Here we list volume per atom and density for 8 crystals of two elements. The calculations used LDA and were run in ABINIT 10.8.3. Unlike the other values, the mean atomic mass does not come from the calculations. It is fixed by the formula.

| crystal | volume per atom (Å³) | mean atomic mass (u) | density (g/cm³) |
|---|---|---|---|
| SiC (wurtzite) | 10.12 | 20 | 3.3 |
| Mg5Se (Cm) | 21.79 | 33 | 2.5 |
| ZrO2 (Pca2_1) | 10.95 | 41 | 6.2 |
| GaN (P6_3mc) | 10.61 | 42 | 6.6 |
| In2O3 (R-3c) | 12.35 | 56 | 7.5 |
| YbSi2 (P6/mmm) | 17.61 | 76 | 7.2 |
| HfN (NiAs type) | 11.09 | 96 | 14.4 |
| TaN (CsCl type) | 9.82 | 97 | 16.5 |

Among these crystals, the density of TaN is highest, at 16.5 g/cm³. The density of Mg5Se is lowest, at 2.5 g/cm³. Crystals with a higher mean atomic mass mostly have a higher density as well. There are exceptions. Compare Mg5Se and SiC. Mg5Se has the higher mean atomic mass, 33 u against 20 u. But its density is lower, 2.5 g/cm³ against 3.3 g/cm³. The atoms of Mg5Se are heavier than those of SiC. Yet Mg5Se is the less dense one. The reason is volume. Each atom in Mg5Se takes up 21.79 Å³, against 10.12 Å³ in SiC.